The table lists the density and maximum atomic spin moment of 9 crystals of space group R-3m that contain oxygen, calculated with PBEsol in VASP 6.6.1.

| crystal | density (g/cm³) | max. spin moment of an atom (μB) |
|---|---|---|
| TiNbO4 | 5.87 | 0.5 |
| Ni3Ag2SbO8 | 6.73 | 0.8 |
| LiCuO2 | 4.97 | 0.9 |
| MgNi4O8 | 4.87 | 1.5 |
| CaMn4O8 | 4.25 | 2.4 |
| Li4TaCo3O8 | 5.94 | 2.7 |
| CrAuO2 | 9.92 | 2.8 |
| NaFeO2 | 4.38 | 3.9 |
| MnNiO2 | 6.42 | 4.1 |

At the top of the range in maximum atomic spin moment stood MnNiO2 with 4.1 μB, and at the bottom TiNbO4 with 0.5 μB. No clear relation between density and maximum atomic spin moment showed up in this table. A close match in density between TiNbO4 and Li4TaCo3O8, 5.87 g/cm³ and 5.94 g/cm³, did not carry over to the maximum atomic spin moment, which was 0.5 μB and 2.7 μB.